### Table of mean nearest-neighbour distance and Fermi velocity for crystals that contain titanium

The table lists the mean nearest-neighbour distance and Fermi velocity of 9 crystals that contain titanium. All values were calculated with LDA in VASP.

```
crystal   structure  mean nearest-neighbour distance (Å)  mean Fermi velocity (×10⁵ m/s)
TiVCN        P4/mmm                                2.054                            4.99
TiMoN2        P-3m1                                2.116                            3.71
TiAlC2       P4/mmm                                2.125                            4.26
LiTiSe2       P-3m1                                2.569                            3.59
TiCu        WC type                                2.607                            3.05
TiTaIr2      P4/mmm                                2.672                            4.13
ZrTiIrMo      F-43m                                2.738                            3.72
TiAl2Ag        P3m1                                2.760                            2.44
La2ScTi        Pmm2                                3.109                            1.73
```

The highest Fermi velocity belongs to TiVCN, at 4.99 ×10⁵ m/s. The lowest Fermi velocity belongs to La2ScTi, at 1.73 ×10⁵ m/s. There is a negative tendency. Where the mean nearest-neighbour distance is larger, the Fermi velocity is mostly lower.

An exception: TiTaIr2 has a larger mean nearest-neighbour distance than TiMoN2 (2.672 Å against 2.116 Å). Its Fermi velocity is higher all the same (4.13 ×10⁵ m/s against 3.71 ×10⁵ m/s). ZrTiIrMo is also an exception. Its mean nearest-neighbour distance is larger than that of LiTiSe2, 2.738 Å against 2.569 Å. Yet its Fermi velocity is higher: 3.72 ×10⁵ m/s against 3.59 ×10⁵ m/s.